We calculated the elastic constant C44 and elastic constant C11 for 16 crystals that contain silicon and collected the results in the table below. The method was AM05, and the program was SIESTA 5.4.2.

| crystal | C44 (GPa) | C11 (GPa) |
|---|---|---|
| SnSiO4 (F-43m) | 26 | 114 |
| Mg2Si (antifluorite) | 45 | 122 |
| LiAlSi (half-Heusler) | 61 | 132 |
| Si3Sn (P-4m2) | 57 | 143 |
| SiGeO4 (F-43m) | 57 | 148 |
| Si3Ge (P-4m2) | 70 | 169 |
| SiCO4 (F-43m) | 85 | 220 |
| MoSiAs (P4/nmm) | 98 | 250 |
| NbNiSi (half-Heusler) | 81 | 294 |
| OsSi (P2_13) | 158 | 300 |
| TaNiSi (half-Heusler) | 82 | 315 |
| ZnSiN2 (P3m1) | 74 | 321 |
| VCoSi (half-Heusler) | 109 | 347 |
| RuSi (P2_13) | 144 | 357 |
| TiSiO4 (I-4m2) | 82 | 388 |
| CoSi (P2_13) | 138 | 431 |

The elastic constant C11 was highest for CoSi at 431 GPa and lowest for SnSiO4 at 114 GPa. Next we compared the elastic constant C44 with the elastic constant C11. Crystals with a higher elastic constant C44 mostly had a higher elastic constant C11 as well, though not in every case. The trend breaks for OsSi and TiSiO4. Although the elastic constant C44 of OsSi is higher (158 GPa, compared with 82 GPa for TiSiO4), the elastic constant C11 of OsSi is lower (300 GPa, compared with 388 GPa). Likewise, SiCO4 had a higher elastic constant C44 than ZnSiN2 (85 GPa versus 74 GPa). Its elastic constant C11, however, was lower: we obtained 220 GPa for SiCO4 and 321 GPa for ZnSiN2.